# Table of band gaps for crystals of two elements

In VASP, we ran LMBJ calculations on 8 crystals of two elements. The table holds the resulting band gaps. Note the two steps: the structures were relaxed with HSE06+D3, and the properties were calculated afterwards with a different method. You do not need a calculation for the mean atomic mass: it is determined by the formula alone.

```
crystal  structure  mean atomic mass (u)  band gap (eV)
CO2           Pbcn                 14.67          10.45
CO2           Pa-3                 14.67          10.56
CO2       P4_2/mnm                 14.67          10.20
InSe           R3m                 96.90           1.32
PtS2     CdI2 type                 86.40           1.21
CF4           C2/c                 17.60          16.59
CO2           Cmce                 14.67          10.18
SnS2     CdI2 type                 60.94           2.44
```

- On the whole, the mean atomic mass falls as the band gap rises: where the band gap is larger, the mean atomic mass is mostly lower.
- Not every pair fits. Take CF4 (band gap 16.59 eV, mean atomic mass 17.60 u) and CO2 (P4_2/mnm) (band gap 10.20 eV, mean atomic mass 14.67 u): CF4 has the larger band gap, yet its mean atomic mass is higher.
- Of all crystals in the table, CF4 has the largest band gap (16.59 eV), and PtS2 has the smallest band gap (1.21 eV).
- If you split the table into the 5 crystals that contain carbon and the rest, the mean band gap is 11.60 eV for the first group and 1.66 eV for the second.